Here you find 6 crystals that contain boron with their estimated Vickers hardness, Poisson's ratio, volume per atom and bulk modulus, each calculated with PET-OMat-S in UPET 0.3.1.

| crystal | estimated Vickers hardness (GPa) | Poisson's ratio | volume per atom (Å³) | bulk modulus (GPa) |
|---|---|---|---|---|
| Ga2B2Sb3P (Fmm2) | 6.3 | 0.2591 | 21.5 | 73 |
| B4PN3 (Pm) | 36.3 | 0.1581 | 7.3 | 272 |
| GaInB6Sb8 (Amm2) | 7.0 | 0.2431 | 21.4 | 75 |
| AlIn3B2Sb3P3 (P31m) | 3.1 | 0.3522 | 24.1 | 63 |
| B7As2P3N2 (Imm2) | 18.2 | 0.2134 | 10.6 | 170 |
| B6PN5 (R3) | 44.5 | 0.1305 | 6.9 | 301 |

The Poisson's ratio ranges from 0.1305 for B6PN5 up to 0.3522 for AlIn3B2Sb3P3. If you rank the crystals by Poisson's ratio and then by estimated Vickers hardness, the second list is the first one turned upside down. If you average the Poisson's ratio over the 3 crystals that contain antimony, you get 0.2848. For the remaining crystals you get 0.1673.